The table lists defect formation energy and maximum shift of a host atom for 13 point defects in crystals that contain indium, calculated with PBE in VASP.

```
crystal      crystal structure                                                                  defect  defect formation energy (eV)  max. shift of a host atom (Å)
Y9Sc2InN12                C2/m                        Sc-on-Y antisite (site 2 of 4), cell of 24 atoms                        −0.058                            0.1
Mg5In                    P-62m                    Mg vacancy (next to 3 In and 9 Mg), cell of 35 atoms                         0.497                            0.1
AlGaInN3                  P3m1  Ga vacancy, −1.5% biaxial strain in the (0001) plane, cell of 23 atoms                         6.585                            0.2
In3SbP2                   C222                                       In interstitial, cell of 25 atoms                         2.092                            0.4
In5CuSe4S4                Cmm2                                        O interstitial, cell of 29 atoms                        −0.270                            0.4
AlInS3                     R3c                                       Al interstitial, cell of 31 atoms                         1.403                            1.8
Ga4In3As7                  R3m                              As vacancy (site 1 of 7), cell of 41 atoms                         1.913                            0.5
InN                   wurtzite                                        O interstitial, cell of 37 atoms                         0.839                            0.6
In2AsP                   P-4m2                                      In-on-P antisite, cell of 32 atoms                         2.159                            0.3
AlGaInAs3                 P3m1                                     Al-on-In antisite, cell of 24 atoms                        −0.624                            0.2
AlIn7N8                  P-42m                                       Al interstitial, cell of 33 atoms                         2.025                            0.3
GaIn3Sb2As2                R3m                    In vacancy (next to 3 As and 1 Sb), cell of 31 atoms                         2.623                            0.6
Ga3InSb2As2                 Pm                    As vacancy (next to 3 Ga and 1 In), cell of 31 atoms                         1.690                            1.4
```

No pattern connecting defect formation energy and maximum shift of a host atom emerges from this table. The highest defect formation energy belongs to the Ga vacancy in AlGaInN3, at 6.585 eV, and the lowest defect formation energy to the Al-on-In antisite in AlGaInAs3, at −0.624 eV.

The energies refer to neutral defects and to atoms taken from or returned to the pure elements.